**Calculated minimum direct gap, ionisation energy and electron affinity of films with (010) faces**

Calculations with PBEsol in GPAW 26.7.0 provide the minimum direct gap, ionisation energy and electron affinity of the 9 films with (010) faces gathered in the table below. All structures had first been relaxed with r2SCAN, and the present calculations were carried out on these relaxed structures.

| crystal | crystal structure | film | minimum direct gap (eV) | ionisation energy (eV) | electron affinity (eV) |
|---|---|---|---|---|---|
| Cd3SeS2(010) | Imm2 | 12.6 Å | 1.2 | 5.85 | 4.624 |
| Ga2In2SbAs3(010) | Cm | 6.3 Å | 0.5 | 4.87 | 4.564 |
| HgP4(010) | P2_1/c | 13.0 Å | 0.5 | 4.83 | 4.370 |
| Ta2O5(010) | Cmmm | 6.5 Å | 2.7 | 5.66 | 4.012 |
| GaIn2SbAs2(010) | Imm2 | 12.9 Å | 0.6 | 4.51 | 3.950 |
| Zn2BeTeS2(010) | Imm2 | 5.9 Å | 1.7 | 4.94 | 3.835 |
| Cd4TeSeS2(010) | Cm | 4.3 Å | 2.4 | 5.92 | 3.480 |
| GaInTeS2(010) | Imm2 | 15.0 Å | 1.8 | 5.13 | 3.340 |
| CaH2(010) | Pnma | 8.9 Å | 3.3 | 4.46 | 1.343 |

Although the electron affinity of Ta2O5(010) (4.012 eV) is close to that of GaIn2SbAs2(010) (3.950 eV), the two are clearly apart in minimum direct gap, with 2.7 eV against 0.6 eV. The minimum direct gap broadly moves against the electron affinity, so that crystals whose electron affinity is larger tend to have a minimum direct gap that is smaller. A departure from this tendency is seen for Cd3SeS2(010) and HgP4(010). Of the two, Cd3SeS2(010) has the larger electron affinity, 4.624 eV compared with 4.370 eV, whereas its minimum direct gap, 1.2 eV, is larger than the 0.5 eV of HgP4(010). The tendency is broken as well by Ta2O5(010) and Zn2BeTeS2(010). Of the two, Ta2O5(010) has the larger electron affinity (4.012 eV against 3.835 eV), whereas its minimum direct gap is larger: 2.7 eV for Ta2O5(010) and 1.7 eV for Zn2BeTeS2(010).